# A table of minimum optical phonon frequency, Young's modulus and elastic constant C13 for crystals that contain carbon

We start with 11 crystals that contain carbon. Their minimum optical phonon frequency, Young's modulus and elastic constant C13 were calculated with PET-MAD-S 1.6 in UPET 0.3.1, and the table shows the results. Do not mistake the mean atomic mass for a computed property, because it comes straight from the formula of each crystal.

| crystal | min. optical phonon at Γ (cm⁻¹) | mean atomic mass (u) | Young's modulus (GPa) | C13 (GPa) |
|---|---|---|---|---|
| GePb5C4 (R3m) | 24 | 115.67 | 79.45 | 42.4 |
| Hf3Nb2C5 (I4/mmm) | 86 | 78.13 | 429.21 | 83.4 |
| Hf2TiC2N (P3m1) | 109 | 73.81 | 416.90 | 125.2 |
| Si2Ge3Sn2C (R3m) | 42 | 65.44 | 105.92 | 37.6 |
| Zr3Nb3C2N4 (P4mm) | 70 | 52.70 | 309.44 | 86.6 |
| V3WC4 (P-3m1) | 118 | 48.09 | 515.77 | 135.7 |
| SiSn2C5 (P3m1) | 73 | 40.70 | 67.72 | 102.3 |
| Ti4CN2 (I-4m2) | 233 | 33.07 | 346.83 | 99.7 |
| Zr2Si3C5 (R3m) | 46 | 32.68 | 169.99 | 95.1 |
| Ti3VC4 (I4/mmm) | 205 | 30.32 | 411.21 | 106.4 |
| TaSi7C8 (R3m) | 72 | 29.60 | 365.76 | 72.6 |

Of all the crystals in the table, V3WC4 has the highest elastic constant C13, at 135.7 GPa, and Si2Ge3Sn2C the lowest elastic constant C13, at 37.6 GPa. As a rule, though not without exceptions, the crystals whose minimum optical phonon frequency is higher also have a higher elastic constant C13. Ti4CN2 and Hf2TiC2N are an example that does not fit. Although the minimum optical phonon frequency of Ti4CN2 is higher (233 cm⁻¹, versus 109 cm⁻¹ for Hf2TiC2N), its elastic constant C13 is lower (99.7 GPa, versus 125.2 GPa). Taking the mean elastic constant C13 of the 3 crystals that contain titanium gives 110.4 GPa, and the same mean for all the others gives 82.0 GPa.